Calculated values of maximum zone-centre phonon frequency without LO shift and elastic constant C33 are given for 10 crystals of four elements. All calculations were carried out in UPET 0.3.1 at the PET-OMat-S level.

| crystal | max. phonon at Γ, no LO shift (cm⁻¹) | C33 (GPa) |
|---|---|---|
| Mn3Ni3AsP2 (P-62m) | 382.63 | 158 |
| MgCdNi4O8 (I-4m2) | 663.42 | 164 |
| BaSrAl7Ge (P4mm) | 325.05 | 97 |
| LuFeNiO4 (R3m) | 645.42 | 207 |
| ZrHf6C4N3 (R3m) | 679.16 | 428 |
| Cd3HgTe3S (P3m1) | 249.12 | 63 |
| KGeAsCl2 (P-6m2) | 230.04 | 51 |
| BaRu2Sb2S (P4/mmm) | 266.87 | 75 |
| V3Ga2Co3N2 (P-4m2) | 641.39 | 313 |
| HfNb2WN2 (P4mm) | 649.07 | 284 |

A broad positive relation between maximum zone-centre phonon frequency without LO shift and elastic constant C33 is observed: a higher maximum zone-centre phonon frequency without LO shift mostly goes with a higher elastic constant C33. This does not hold for MgCdNi4O8 compared with V3Ga2Co3N2. With a higher maximum zone-centre phonon frequency without LO shift, 663.42 cm⁻¹ versus 641.39 cm⁻¹, MgCdNi4O8 nonetheless has a lower elastic constant C33, 164 GPa versus 313 GPa.